Calculated lattice parameter a, Debye temperature and Poisson's ratio for crystals of space group P-4m2 that contain carbon

Calculations with MACE-MPA-0 in MACE gave lattice parameter a, Debye temperature and Poisson's ratio for 10 crystals of space group P-4m2 that contain carbon, as tabulated below.

| crystal | a (Å) | elastic Debye temperature (K) | Poisson's ratio |
|---|---|---|---|
| Al2CS | 3.46 | 628 | 0.2829 |
| Mg2Fe3Co3C2 | 3.81 | 540 | 0.2870 |
| NbSi3C4 | 3.15 | 622 | 0.3225 |
| Mg2Co3Cu3C2 | 3.82 | 452 | 0.3341 |
| Mg2Co3Pd3C2 | 3.95 | 378 | 0.3355 |
| WGeC2 | 3.23 | 381 | 0.3567 |
| Ge3C | 3.55 | 336 | 0.3703 |
| TaSiC2 | 3.19 | 328 | 0.3797 |
| ZrSnC2 | 3.62 | 265 | 0.3910 |
| VWC2 | 3.19 | 260 | 0.4292 |

At the top of the Debye temperature range is Al2CS with 628 K. At the bottom is VWC2 with 260 K. Debye temperature and Poisson's ratio tend to move in opposite directions: where Debye temperature is higher, Poisson's ratio is usually lower. An exception: NbSi3C4 has a Debye temperature of 622 K against 540 K for Mg2Fe3Co3C2, so the higher value, but a Poisson's ratio of 0.3225 against 0.2870, which is higher.